The table below contains 11 crystals that contain lithium. For each of them it gives the minimum direct gap, mean nearest-neighbour distance and effective electron mass, which were calculated with r2SCAN using VASP.

```
crystal     structure  minimum direct gap (eV)  mean nearest-neighbour distance (Å)  electron mass (mₑ)
LiAuBr2          R-3m                      1.7                                2.805               0.281
LiInO2       I4_1/amd                      3.2                                2.171               0.308
NaLi2LaBi2      P-3m1                      1.2                                2.988               0.432
LiTa2AgO6        Cmmm                      1.9                                2.079               0.443
NaLiY2S4           Cm                      2.3                                2.680               0.505
LiTaTeO6         Imma                      3.7                                1.988               0.640
Li7SbO6            R3                      4.7                                1.911               0.689
Li8TiSnO8        Amm2                      4.1                                1.903               0.773
Li3SbS3           R-3                      2.6                                2.465               0.858
LiTaO3           Pnma                      3.2                                1.921               1.082
Li4GeCO6           C2                      5.1                                1.641               1.368
```

As a general tendency, the minimum direct gap is smaller where the mean nearest-neighbour distance is larger. Compare Li3SbS3 with LiTa2AgO6. Although Li3SbS3 has the larger mean nearest-neighbour distance (2.465 Å, against 2.079 Å for LiTa2AgO6), its minimum direct gap of 2.6 eV is larger than the 1.9 eV of LiTa2AgO6. Of all crystals in the table, NaLi2LaBi2 has the largest mean nearest-neighbour distance (2.988 Å) and Li4GeCO6 the smallest (1.641 Å).

Whether each of these crystals can be made is not something these calculations can show. Some exist only on paper.